## Maximum shift of a host atom and outward shift of the neighbours of indium vacancies

Calculations with GFN1-xTB in tblite 0.8.0 gave the maximum shift of a host atom and outward shift of the neighbours of 15 indium vacancies shown in the table.

| crystal | crystal structure | defect | max. shift of a host atom (Å) | mean outward shift of neighbours (Å) |
|---|---|---|---|---|
| In4SbP3 | Amm2 | In vacancy (next to 3 P and 1 Sb), cell of 31 atoms | 2.2 | -0.7 |
| In2AsP | Pmm2 | In vacancy (site 6 of 6), cell of 23 atoms | 1.1 | -1.0 |
| GaIn2AsP2 | P3m1 | In vacancy (next to 3 As and 1 P), cell of 23 atoms | 1.0 | -0.8 |
| Ga2InAs3 | Imm2 | In vacancy, cell of 29 atoms | 0.7 | -0.5 |
| In3AsP2 | P3m1 | In vacancy (site 6 of 6), cell of 35 atoms | 0.6 | -0.3 |
| Ga3InAs4 | Amm2 | In vacancy, cell of 31 atoms | 0.5 | -0.4 |
| AlGa2InAs4 | P-4m2 | In vacancy, cell of 63 atoms | 0.4 | -0.4 |
| In4AsP3 | P3m1 | In vacancy (site 4 of 4), cell of 31 atoms | 0.4 | -0.1 |
| AlInP2 | P-4m2 | In vacancy, −1% biaxial strain in the (001) plane, cell of 31 atoms | 0.3 | -0.2 |
| Ga3In3AsP5 | P3m1 | In vacancy (next to 4 P), cell of 35 atoms | 0.2 | -0.2 |
| InN | I4/mmm | In vacancy, −2.4% biaxial strain in the (001) plane, cell of 31 atoms | 0.2 | 0.1 |
| GaInP2 | P3m1 | In vacancy, cell of 35 atoms | 0.2 | -0.2 |
| AlIn2P3 | P3m1 | In vacancy (site 1 of 2), cell of 23 atoms | 0.2 | -0.2 |
| In5AsP4 | Cm | In vacancy (site 4 of 5), cell of 29 atoms | 0.1 | -0.1 |
| InP | rock salt | In vacancy, cell of 31 atoms | 0.1 | 0.1 |

The data show a general tendency for outward shift of the neighbours to fall as maximum shift of a host atom rises. One exception: maximum shift of a host atom is 0.4 Å for the In vacancy in In4AsP3 and 0.2 Å for the In vacancy in Ga3In3AsP5, while outward shift of the neighbours is -0.1 Å for the In vacancy in In4AsP3 and -0.2 Å for the In vacancy in Ga3In3AsP5, so the outward shift of the neighbours of the In vacancy in In4AsP3 is larger despite its larger maximum shift of a host atom.